We calculated the volume per atom and density of 11 crystals of two elements with RPBE, using VASP, and list them in the table. The mean atomic mass needs no calculation of the crystal, since it follows from the formula alone.

\begin{tabular}{lrrr}
\hline
crystal & volume per atom (Å³) & mean atomic mass (u) & density (g/cm³) \\
\hline
PtSe (WC type) & 19.7 & 137.03 & 11.6 \\
NbRh (P4/mmm) & 16.1 & 97.91 & 10.1 \\
WSi2 (I4/mmm) & 13.8 & 80.00 & 9.6 \\
NbAs (I4\_1md) & 18.0 & 83.91 & 7.7 \\
Al2Au (antifluorite) & 18.9 & 83.64 & 7.4 \\
InAs (rock salt) & 24.5 & 94.87 & 6.4 \\
InP (rock salt) & 21.8 & 72.90 & 5.6 \\
TaF3 (ReO3 type) & 18.0 & 59.49 & 5.5 \\
LaS (rock salt) & 26.0 & 85.48 & 5.5 \\
InP (wurtzite) & 27.2 & 72.90 & 4.4 \\
CsMg3 (Pmm2) & 40.6 & 51.46 & 2.1 \\
\hline
\end{tabular}

Among these crystals, CsMg3 has the lowest density, 2.1 g/cm³, and PtSe the highest, 11.6 g/cm³. On the whole, the density is higher where the mean atomic mass is higher, although the rule is not strict. InAs and WSi2 provide a counterexample. The mean atomic mass of InAs is higher (94.87 u against 80.00 u), but the density of InAs is lower (6.4 g/cm³ against 9.6 g/cm³). The atoms of InAs are heavier than those of WSi2, yet InAs is the less dense crystal. The reason is its volume per atom of 24.5 Å³, compared with 13.8 Å³ for WSi2, since density is the mean atomic mass divided by this volume. The comparison of LaS and Al2Au gives one more exception, because LaS has the higher mean atomic mass (85.48 u against 83.64 u) and still a density that is lower, namely 5.5 g/cm³ for LaS compared with 7.4 g/cm³ for Al2Au. Although the atoms of LaS are heavier, it is the less dense of the two, because they take up more room: 26.0 Å³ per atom against 18.9 Å³ for Al2Au. Since density is the mean atomic mass divided by the volume per atom, the larger volume outweighs the heavier mass.